Computed shear modulus, bulk modulus and effective hole mass of crystals that contain aluminium

Each row is one of 11 crystals that contain aluminium. The columns hold shear modulus, bulk modulus and effective hole mass. The values come from PBEsol calculations run in the unnamed code.

```
crystal     structure  shear modulus (GPa)  bulk modulus (GPa)  hole mass (mₑ)
AlN         rock salt                228.1              263.16             0.6
TiAl2Ru         F-43m                 56.3              172.05             0.6
YAlN2           P-6m2                 53.2              153.23             0.2
BeAl2SiP4       I-42m                 54.8               90.96             0.3
Al3AsP2            Cm                 43.6               81.79             0.3
Al4SbAs3        P-43m                 36.1               66.45             0.2
AlGaSbP           R3m                 37.6               66.38             0.1
Al2GeSe         I-42d                 30.8               60.21             0.5
Ca2AlAgS4       I-42m                  5.0               52.17             1.8
AlAgSiSe4         I-4                 20.8               38.34             1.0
KNaAlGaTe4       I222                 13.2               22.99             0.5
```

Crystals with a higher bulk modulus mostly have a higher shear modulus as well. YAlN2 and BeAl2SiP4 run against this tendency. The bulk modulus of YAlN2 is higher, at 153.23 GPa against 90.96 GPa. Yet its shear modulus is lower, at 53.2 GPa against 54.8 GPa. The bulk modulus ranges from 22.99 GPa for KNaAlGaTe4 to 263.16 GPa for AlN.